## Results for crystals of space group R3m: mean nearest-neighbour distance, elastic constant C12 and minimum optical phonon frequency

This step of the workflow collects the mean nearest-neighbour distance, elastic constant C12 and minimum optical phonon frequency of 10 crystals of space group R3m, each calculated with PET-OMAD-S using UPET.

| crystal | mean nearest-neighbour distance (Å) | C12 (GPa) | min. optical phonon at Γ (cm⁻¹) |
|---|---|---|---|
| Zr2Nb2RuN5 | 2.184 | 175.25 | 92.3 |
| NbVCO | 2.093 | 164.31 | 211.9 |
| Hf2TiNbN4 | 2.183 | 136.74 | 103.8 |
| TaGaGeC | 2.128 | 84.63 | 38.4 |
| HgSnAsN | 2.334 | 79.27 | 19.9 |
| ZrHfC | 2.257 | 67.71 | 153.2 |
| Si6SnC | 2.152 | 66.20 | 103.1 |
| GePb2C2 | 2.204 | 53.69 | 17.7 |
| ZnHgAsBr | 2.526 | 35.86 | 15.2 |
| Al4Sb3As | 2.585 | 33.80 | 42.3 |

The mean nearest-neighbour distance ranges from 2.093 Å for NbVCO to 2.585 Å for Al4Sb3As. As a general tendency, the elastic constant C12 and the mean nearest-neighbour distance move in opposite directions: crystals whose elastic constant C12 is higher usually have a smaller mean nearest-neighbour distance. This does not hold for Zr2Nb2RuN5 and TaGaGeC. Although Zr2Nb2RuN5 has the higher elastic constant C12 of the two (175.25 GPa against 84.63 GPa), its mean nearest-neighbour distance is larger, at 2.184 Å against 2.128 Å.